For 8 crystals that contain tantalum, the band gaps given here were calculated with LDA, using GPAW 26.7.0. Structural relaxation had been done earlier, with HSE06. The column for mean atomic mass needs no calculation, since it follows from the chemical formula.

| crystal | structure | mean atomic mass (u) | band gap (eV) |
|---|---|---|---|
| Ba2TaBiO6 | C2/m | 76.06 | 2.377 |
| ScTaPb2O6 | Fm-3m | 73.63 | 2.474 |
| Ta3NbO10 | Cm | 56.84 | 1.878 |
| ScTaSn2O6 | Fm-3m | 55.93 | 1.814 |
| KNaTa2O6 | P4/mmm | 52.00 | 2.110 |
| LiTaO3 | R3c | 47.18 | 3.706 |
| KNaTaNbO6 | Pmmm | 43.19 | 1.802 |
| Ca2ScTaO6 | Fm-3m | 40.21 | 3.069 |

The band gap does not follow the mean atomic mass in any clear way here. The band gap ranges from 1.802 eV for KNaTaNbO6 to 3.706 eV for LiTaO3.

With LDA, the calculated band gaps tend to be smaller than those found by measurement.